The following table gives substitution energy, distance to the site's neighbours and change in volume per atom for 13 zirconium-doped crystals. The values were obtained with r2SCAN, as implemented in VASP 6.6.1.

| crystal | crystal structure | defect | substitution energy (eV) | mean distance to neighbours (Å) | change in volume (%) |
|---|---|---|---|---|---|
| Cu2ZnSnS4 | I-42m | Zr-doped, cell of 32 atoms | -0.484 | 2.4292 | 3.3 |
| SrTiO3 | cubic perovskite | Zr-doped, cell of 35 atoms | -0.333 | 2.0564 | 2.7 |
| HfTa2Nb3N6 | Amm2 | Zr-doped, cell of 24 atoms | -1.105 | 2.2723 | 1.0 |
| Ta4NbN5 | P-6m2 | Zr-doped, cell of 40 atoms | -0.202 | 2.2788 | 0.6 |
| Ta2NbN3 | P-6 | Zr-doped, cell of 36 atoms | -0.819 | 2.1037 | 0.5 |
| HfTa2C3 | I4/mmm | Zr-doped, cell of 30 atoms | 0.293 | 2.2876 | 0.3 |
| HfMoN2 | P-6m2 | Zr-doped, cell of 36 atoms | 0.093 | 2.3334 | 0.3 |
| Ba2TaBiO6 | R-3 | Zr-doped, cell of 40 atoms | 0.589 | 2.0915 | 0.1 |
| LaB6 | Pm-3m | Zr-doped, cell of 56 atoms | 3.528 | 3.0931 | -0.4 |
| YIr2 | cubic Laves | Zr-doped, cell of 24 atoms | 0.497 | 3.1249 | -0.8 |
| LaTiNO2 | I2_12_12_1 | Zr-doped, cell of 30 atoms | 1.883 | 2.1714 | -1.3 |
| ThPdSn | half-Heusler | Zr-doped, cell of 24 atoms | 0.660 | 2.8041 | -2.1 |
| LaPd2Ge2 | I4/mmm | Zr-doped, cell of 25 atoms | 1.698 | 3.2773 | -2.6 |

In this set, Zr-doped HfTa2Nb3N6 has the lowest substitution energy, -1.105 eV, and Zr-doped LaB6 the highest, 3.528 eV. The substitution energy and the change in volume per atom tend to run in opposite directions: a higher substitution energy usually comes with a smaller change in volume per atom.

Zr-doped LaB6 and Zr-doped ThPdSn run against this tendency. The substitution energy is 3.528 eV for Zr-doped LaB6 and 0.660 eV for Zr-doped ThPdSn, but the change in volume per atom of Zr-doped LaB6, -0.4 %, is larger than that of Zr-doped ThPdSn, -2.1 %. Averaged over the 3 crystals that contain lanthanum, the substitution energy is 2.370 eV, compared with -0.081 eV for the rest. Defect energies are for neutral defects, with atoms exchanged against the pure elements.